We consider 7 sheets that contain sulfur. For each of them, band gap and interlayer binding energy were calculated with r2SCAN+rVV10, using VASP.

| crystal | form | band gap (eV) | binding energy of the two layers (J/m²) |
|---|---|---|---|
| PtSeS | parallel, Se over S | 1.1 | 0.18 |
| WS2 | turned 180°, S over S | 1.7 | 0.22 |
| ZrSeS | turned 180°, S over S | 1.0 | 0.25 |
| SnTeS | parallel, Te over Sn | 0.0 | 0.28 |
| Ge2Sb2S5 | parallel, S over Sb | 0.7 | 0.28 |
| ScGe2SbS5 | parallel, S over Sc | 0.0 | 0.29 |
| NbS2 | turned 180°, S over a hollow | 0.0 | 0.37 |

Compare any two crystals in the table. In most cases, the one with the larger band gap has the lower interlayer binding energy. An example against the trend is WS2 compared with PtSeS. With 1.7 eV against 1.1 eV, WS2 has the larger band gap. Its interlayer binding energy, however, is higher: 0.22 J/m² against 0.18 J/m². The highest interlayer binding energy in the table belongs to NbS2, at 0.37 J/m². The lowest belongs to PtSeS, at 0.18 J/m².